# Calculated density of states near the Fermi level, volume per atom, formation energy and degree of spin polarisation near the Fermi level of crystals that contain cobalt

For 16 crystals that contain cobalt, the density of states near the Fermi level, volume per atom, formation energy and degree of spin polarisation near the Fermi level were calculated with PBEsol. The calculations were run in VASP, and the results are collected in the table.

```
crystal,structure,DOS within 0.2 eV of the Fermi level (states/eV per atom),volume per atom (Å³),formation energy (eV/atom),degree of spin polarisation (%)
LaCoPS,P4/nmm,0.661,17.55,-1.194,13.5
Co3Pd3Si2Ge,Pm,0.800,12.74,-0.424,45.0
Co2Pt2SiGe,P3m1,0.677,13.37,-0.348,36.4
HfCo3C,Pm-3m,0.875,10.83,-0.318,42.2
MnCoPt2B2,Cm,0.738,10.63,-0.166,25.4
LuCo5,P6/mmm,1.551,12.83,-0.104,76.3
Al3CoNi,R3m,0.921,13.27,-0.047,47.5
Fe7Co,P2/m,0.895,10.91,0.004,27.1
ZnCo,CsCl type,1.454,11.37,0.019,80.2
InCo2Ge,Heusler,0.456,13.30,0.040,15.8
Co5Ni4Pd,P3m1,1.037,10.90,0.049,68.3
Fe2CoPd,I4/mmm,0.923,12.02,0.052,62.4
Al2Co2CuPt,P-4m2,1.229,15.12,0.054,65.4
VCo4Ni5,P4/mmm,1.390,10.76,0.083,70.0
Mn2FeCo,Immm,1.362,10.72,0.107,33.8
CdCo,WC type,1.292,14.88,0.442,74.7
```

The highest degree of spin polarisation near the Fermi level in the table is found for ZnCo (80.2 %), the lowest for LaCoPS (13.5 %). In general, the density of states near the Fermi level is higher where the degree of spin polarisation near the Fermi level is higher. An exception is found for Al3CoNi and Mn2FeCo: the degree of spin polarisation near the Fermi level of Al3CoNi is higher (47.5 % against 33.8 %), yet its density of states near the Fermi level is lower (0.921 states/eV per atom against 1.362 states/eV per atom). The 3 crystals that contain germanium have a mean degree of spin polarisation near the Fermi level of 32.4 %, the others one of 52.8 %. Not all of these crystals are necessarily possible to make. Calculations of this kind cannot show this, and some of the crystals exist only on paper.